# A table of minimum optical phonon frequency and volume per atom for crystals that contain cadmium

The table below lists the minimum optical phonon frequency and volume per atom of 11 crystals that contain cadmium, all calculated with PBEsol in the unnamed plane-wave code.

```
crystal      structure  min. optical phonon at Γ (cm⁻¹)  volume per atom (Å³)
Al7Cd           P4/mmm                             92.3                 17.00
CdCo6Hg2Si3       Cmmm                             84.2                 12.38
Cd2SnO4           Pbam                             73.9                 12.64
ThCd2           P6/mmm                             67.7                 24.38
Cd2SnS3          P-3m1                             66.8                 20.97
CdS          NiAs type                             59.5                 19.99
ZnCd3S4          I-42m                             57.8                 23.19
La2CdPd2        P4/mbm                             52.6                 23.73
CdAg5Sn2          Pmm2                             49.5                 18.77
Na2SrCdSb2      Pmc2_1                             45.2                 28.74
In2CdTe4           I-4                             45.2                 34.48
```

As a rule, though not without exceptions, a larger volume per atom goes together with a lower minimum optical phonon frequency in this table. A case that runs against it is ThCd2, whose volume per atom of 24.38 Å³ exceeds the 18.77 Å³ of CdAg5Sn2, while its minimum optical phonon frequency of 67.7 cm⁻¹ is higher than the value for CdAg5Sn2, 49.5 cm⁻¹.